Density, elastic constant C44 and Debye temperature across crystals that contain platinum

The rows hold 16 crystals that contain platinum. Their density, elastic constant C44 and Debye temperature are calculated values, obtained with PBEsol in the unnamed code. The mean atomic mass was not computed. It is read off the chemical formula.

\begin{tabular}{lrrrrr}
\hline
crystal & structure & mean atomic mass (u) & density (g/cm³) & C44 (GPa) & elastic Debye temperature (K) \\
\hline
Al6Co3PtRu2 & P4/mmm & 61 & 8.2 & 124 & 504.4 \\
V7Pt & Im-3m & 69 & 8.8 & 55 & 408.4 \\
Al2NiPt & I4/mmm & 77 & 9.7 & 99 & 317.4 \\
Co3Ni2Pt & I4\_1/amd & 82 & 12.0 & 163 & 460.8 \\
Cu3Pt & Cu3Au type & 96 & 13.0 & 98 & 322.2 \\
TiPtMo2 & P4\_2/mmc & 109 & 11.8 & 58 & 373.6 \\
PtIrMo6 & Pm-3 & 120 & 13.2 & 67 & 372.3 \\
PtRhMo2 & P4mm & 122 & 13.8 & 105 & 372.8 \\
PtIrSi & half-Heusler & 138 & 15.5 & 67 & 341.6 \\
Hf4PdPt3Ge4 & P-43m & 141 & 12.4 & 82 & 283.7 \\
NiPt3 & Cu3Au type & 161 & 19.1 & 121 & 316.1 \\
ZnPt3 & Cu3Au type & 163 & 18.6 & 111 & 288.5 \\
LiPt8 & I4/mmm & 174 & 19.8 & 125 & 307.7 \\
CuPt7 & Fm-3m & 179 & 20.3 & 108 & 287.7 \\
NbPt8 & I4/mmm & 184 & 20.1 & 125 & 300.4 \\
AuPt7 & Fm-3m & 195 & 21.3 & 88 & 237.3 \\
\hline
\end{tabular}

At the top for Debye temperature stands Al6Co3PtRu2, with 504.4 K. At the bottom stands AuPt7, with 237.3 K. Sort the rows by mean atomic mass, and the Debye temperature mostly falls. Exceptions exist. Take PtRhMo2: its mean atomic mass, 122 u, is higher than that of Al2NiPt, 77 u. Yet its Debye temperature, 372.8 K, is higher than that of Al2NiPt, 317.4 K.